### Crystals that contain nitrogen: formation energy and volume per atom

The formation energy and volume per atom given here for 7 crystals that contain nitrogen were obtained by calculation, using PBE+D3(BJ) as implemented in CP2K.

```
crystal     structure  formation energy (eV/atom)  volume per atom (Å³)
InBSbN            R3m                      0.0999                17.480
GaB5Sb3N3          C2                      0.2038                18.388
ZnGeN2            R3m                     -0.1065                11.838
In4Sb3N          P3m1                      0.2351                30.209
MgSiN2           R-3m                     -1.0685                 8.416
ZnSiN2         Pna2_1                     -0.9143                10.362
Al3Ga2InN6         Cm                     -0.9123                11.674
```

Of all crystals in the table, In4Sb3N has the largest volume per atom (30.209 Å³) and MgSiN2 the smallest (8.416 Å³). Sorted by volume per atom, the crystals stand in exactly the same order as sorted by formation energy, without exception. The mean volume per atom is 22.026 Å³ for the 3 crystals that contain antimony and 10.572 Å³ for all the others.